Here are the calculated work function, density of states near the Fermi level and mean nearest-neighbour distance of 12 films that contain silicon. Method: PBE, run in VASP.

```
crystal           crystal structure                     film  work function (eV)  DOS within 0.2 eV of the Fermi level (states/eV per atom)  mean nearest-neighbour distance (Å)
SrZnAlSi2(11-20)               P3m1                    4.2 Å                4.08                                                       1.04                               2.5887
HfNi2Si2(100)                I4/mmm                    5.6 Å                4.61                                                       0.76                               2.3482
NbMoSi4(100)                   Cmmm                    9.2 Å                4.11                                                       0.62                               2.5948
TiTa2Si4Ge2(001)               C222                   13.4 Å                4.20                                                       0.59                               2.5943
CoPdSi2(100)                   P2_1                    4.6 Å                4.71                                                       0.56                               2.3507
WSi2(001)                         –  12 Å, Si at the surface                4.51                                                       0.51                               2.5741
Ti3Si2C(100)                      –   10 Å, C at the surface                2.92                                                       0.45                               2.2216
Ni4Si2GeSn(001)                   –  12 Å, Sn at the surface                4.29                                                       0.43                               2.3338
NiSi(001)                      Pnma                   11.3 Å                4.47                                                       0.41                               2.2850
Pd2SiGe(100)                 Pmn2_1                    5.2 Å                4.52                                                       0.38                               2.4362
TaSiC2(11-20)                P6_3mc                    8.0 Å                3.98                                                       0.33                               1.9132
Si4SnC(11-20)                     –   7 Å, Sn at the surface                4.28                                                       0.22                               2.1579
```

Of all crystals here, SrZnAlSi2(11-20) has the highest density of states near the Fermi level (1.04 states/eV per atom) and Si4SnC(11-20) the lowest density of states near the Fermi level (0.22 states/eV per atom). Crystals with a larger mean nearest-neighbour distance mostly have a higher density of states near the Fermi level as well. Compare WSi2(001) and HfNi2Si2(100). WSi2(001) has a larger mean nearest-neighbour distance (2.5741 Å, against 2.3482 Å for HfNi2Si2(100)), but a lower density of states near the Fermi level (0.51 states/eV per atom, against 0.76 states/eV per atom). Pd2SiGe(100) and Ti3Si2C(100) are also an exception. Pd2SiGe(100) has the larger mean nearest-neighbour distance (2.4362 Å against 2.2216 Å), but its density of states near the Fermi level is lower: 0.38 states/eV per atom against 0.45 states/eV per atom. SrZnAlSi2(11-20) and NbMoSi4(100) match closely in mean nearest-neighbour distance, at 2.5887 Å and 2.5948 Å. In density of states near the Fermi level they differ clearly, at 1.04 states/eV per atom and 0.62 states/eV per atom.